# Values of maximum zone-centre phonon frequency without LO shift and Young's modulus in crystals of four elements

The table lists the maximum zone-centre phonon frequency without LO shift and Young's modulus of 13 crystals of four elements, calculated with PET-OMat-S in UPET 0.3.1.

| crystal | structure | max. phonon at Γ, no LO shift (cm⁻¹) | Young's modulus (GPa) |
|---|---|---|---|
| YMgAuPb | F-43m | 171.4 | 46.5 |
| MnCoPdPt5 | Pmm2 | 205.6 | 191.2 |
| NaY2ScS4 | C2/m | 284.4 | 110.8 |
| MnCr3GaIn | P4mm | 317.0 | 188.3 |
| Mg5TeSe2S2 | I-4m2 | 343.9 | 41.6 |
| AlGa4As3P2 | I-4m2 | 382.2 | 102.9 |
| Ni2PtSi2Ge | Pmm2 | 414.7 | 129.0 |
| CoRuSiGe | P2_1 | 422.3 | 199.5 |
| TiTaAl8Co2 | Imm2 | 442.9 | 142.5 |
| TiTa2Nb2N5 | R-3m | 518.3 | 236.9 |
| NbCrRu4N6 | P-3m1 | 583.7 | 196.0 |
| ScAl2InN4 | P2/m | 637.5 | 323.2 |
| Al3BP2N2 | Pm | 830.1 | 191.5 |

Crystals with a higher Young's modulus tend to have a higher maximum zone-centre phonon frequency without LO shift as well. Compare MnCoPdPt5 and AlGa4As3P2: Young's modulus 191.2 GPa and 102.9 GPa, maximum zone-centre phonon frequency without LO shift 205.6 cm⁻¹ and 382.2 cm⁻¹. Despite the higher Young's modulus, MnCoPdPt5 has the lower maximum zone-centre phonon frequency without LO shift. Of the entries, 4 contain nitrogen. Their mean maximum zone-centre phonon frequency without LO shift is 642.4 cm⁻¹, compared with 331.6 cm⁻¹ for the remainder.